Point defects in crystals that contain magnesium: maximum atomic spin moment, defect formation energy and maximum gap near the Fermi level

I calculated the maximum atomic spin moment, defect formation energy and maximum gap near the Fermi level of 8 point defects in crystals that contain magnesium with PBEsol, using Quantum ESPRESSO, and collected the results in the following table.

| crystal | crystal structure | defect | max. spin moment of an atom (μB) | defect formation energy (eV) | max. gap near the Fermi level (eV) |
|---|---|---|---|---|---|
| MgZn2O3 | Cm | Zn vacancy (site 1 of 4), cell of 35 atoms | 0.259 | 5.7 | 1.60 |
| MgZnSi2O6 | R3 | F interstitial, cell of 41 atoms | 0.476 | 2.1 | 2.10 |
| MgZnO2 | I-42d | Mg vacancy, +0.75% biaxial strain in the (001) plane, cell of 31 atoms | 0.359 | 8.1 | 1.70 |
| MgGaInO4 | R3m | Mg-on-Ga antisite, cell of 28 atoms | 0.219 | 0.5 | 2.11 |
| Mg3CdH5F3 | Amm2 | H vacancy (site 2 of 2), cell of 23 atoms | 0.033 | 1.1 | 0.74 |
| MgGeO3 | R32 | Ge vacancy, cell of 39 atoms | 0.471 | 10.8 | 3.01 |
| MgTi2P2O10 | P2_1/c | P vacancy, cell of 29 atoms | 0.290 | 12.5 | 1.56 |
| KMgH3 | cubic perovskite | H vacancy, cell of 39 atoms | 0.017 | 1.4 | 1.55 |

The Ge vacancy in MgGeO3 came out with the largest maximum gap near the Fermi level, 3.01 eV, and the H vacancy in Mg3CdH5F3 with the smallest maximum gap near the Fermi level, 0.74 eV. I found that a larger maximum gap near the Fermi level usually went together with a larger maximum atomic spin moment. The Mg-on-Ga antisite in MgGaInO4 and the Mg vacancy in MgZnO2 went against this. With 2.11 eV, the Mg-on-Ga antisite in MgGaInO4 had a larger maximum gap near the Fermi level than the Mg vacancy in MgZnO2, which had 1.70 eV. Even so, the maximum atomic spin moment of the Mg-on-Ga antisite in MgGaInO4, 0.219 μB, was smaller than that of the Mg vacancy in MgZnO2, 0.359 μB. Although the maximum gap near the Fermi level of the P vacancy in MgTi2P2O10 (1.56 eV) was very close to that of the H vacancy in KMgH3 (1.55 eV), the maximum atomic spin moment was clearly different: 0.290 μB for the P vacancy in MgTi2P2O10 and 0.017 μB for the H vacancy in KMgH3.

Each defect was neutral, and its energy was calculated for atoms exchanged with the pure elements.